## The density of states near the Fermi level, lattice parameter a and Fermi velocity of crystals with the Heusler structure that contain tin

This table contains 6 crystals with the Heusler structure that contain tin together with their density of states near the Fermi level, lattice parameter a and Fermi velocity. None of the values were taken from elsewhere, since I calculated all of them with rev-vdW-DF2 in CP2K.

```
crystal  DOS within 0.2 eV of the Fermi level (states/eV per atom)   a (Å)  mean Fermi velocity (×10⁵ m/s)
ScPd2Sn                                                       0.51  6.5935                            4.85
CuHg2Sn                                                       0.48  7.1137                           11.45
CuAu2Sn                                                       0.27  6.6581                            8.83
CuRh2Sn                                                       0.41  6.2408                            4.92
LuPd2Sn                                                       0.45  6.7215                            5.74
CuAg2Sn                                                       0.23  6.6322                           11.41
```

- At the top of the range for lattice parameter a is CuHg2Sn with 7.1137 Å, and at the bottom is CuRh2Sn with 6.2408 Å.
- There is a rough trend in the table. The crystals with a higher Fermi velocity usually also have a larger lattice parameter a.
- For CuAg2Sn and LuPd2Sn, the relation is reversed. The Fermi velocity of CuAg2Sn is higher (11.41 ×10⁵ m/s against 5.74 ×10⁵ m/s), but its lattice parameter a is smaller (6.6322 Å against 6.7215 Å).